# Mean nearest-neighbour distance and minimum direct gap of crystals that contain oxygen

Here we look at 6 crystals that contain oxygen. Their mean nearest-neighbour distance and minimum direct gap were calculated in VASP 6.6.1 with B1WC, and the table below shows the results. The mean atomic mass is included for comparison. It follows from the formula rather than from any calculation.

```json
[
  {"crystal": "Ba2TaGaO6", "structure": "Fm-3m", "mean nearest-neighbour distance (Å)": 2.16, "mean atomic mass (u)": 62.13, "minimum direct gap (eV)": 5.424},
  {"crystal": "MgTiO3", "structure": "R-3", "mean nearest-neighbour distance (Å)": 1.89, "mean atomic mass (u)": 24.03, "minimum direct gap (eV)": 5.220},
  {"crystal": "BaTiO3", "structure": "R-3", "mean nearest-neighbour distance (Å)": 2.04, "mean atomic mass (u)": 46.64, "minimum direct gap (eV)": 5.153},
  {"crystal": "Ba2TaAlO6", "structure": "Fm-3m", "mean nearest-neighbour distance (Å)": 2.13, "mean atomic mass (u)": 57.86, "minimum direct gap (eV)": 5.068},
  {"crystal": "AlAgO2", "structure": "R-3m", "mean nearest-neighbour distance (Å)": 1.95, "mean atomic mass (u)": 41.71, "minimum direct gap (eV)": 4.229},
  {"crystal": "BaSnO3", "structure": "cubic perovskite", "mean nearest-neighbour distance (Å)": 2.22, "mean atomic mass (u)": 60.81, "minimum direct gap (eV)": 2.987}
]
```

If you plot the mean atomic mass against the mean nearest-neighbour distance, most points follow a rising trend, so a larger mean nearest-neighbour distance usually means a higher mean atomic mass. You can see an exception in BaSnO3 and Ba2TaGaO6: BaSnO3 has the larger mean nearest-neighbour distance of the two, 2.22 Å compared with 2.16 Å, and still its mean atomic mass (60.81 u) is lower than that of Ba2TaGaO6 (62.13 u). The mean nearest-neighbour distance ranges from 1.89 Å for MgTiO3 up to 2.22 Å for BaSnO3.